### Results for films with (001) faces that contain silicon: density of states near the Fermi level and work function

This table collects our PBE results for the density of states near the Fermi level and work function of 7 films with (001) faces that contain silicon. We run all calculations in GPAW with local orbitals.

| crystal | crystal structure | film | DOS within 0.2 eV of the Fermi level (states/eV per atom) | work function (eV) |
|---|---|---|---|---|
| PtIrSi2(001) | P2_1/m | 12.2 Å | 0.304 | 4.6 |
| MnSi(001) | P2_13 | 6.8 Å | 0.601 | 4.2 |
| TiSi(001) | Pnma | 12.5 Å | 0.798 | 4.0 |
| TiSiSn(001) | – | 7 Å, Sn at the surface | 0.639 | 4.0 |
| HfSi(001) | Pnma | 10.5 Å | 0.611 | 4.0 |
| TiSi2(001) | Fddd | 6.4 Å | 0.913 | 3.8 |
| TiCoSi(001) | Pnma | 10.4 Å | 1.090 | 3.7 |

The density of states near the Fermi level tends to fall as the work function rises: where the work function is larger, the density of states near the Fermi level is mostly lower. We split the table into the 4 crystals that contain titanium and the others. The mean work function is 3.9 eV for the first group and 4.3 eV for the second. The work function is largest for PtIrSi2(001), at 4.6 eV, and smallest for TiCoSi(001), at 3.7 eV.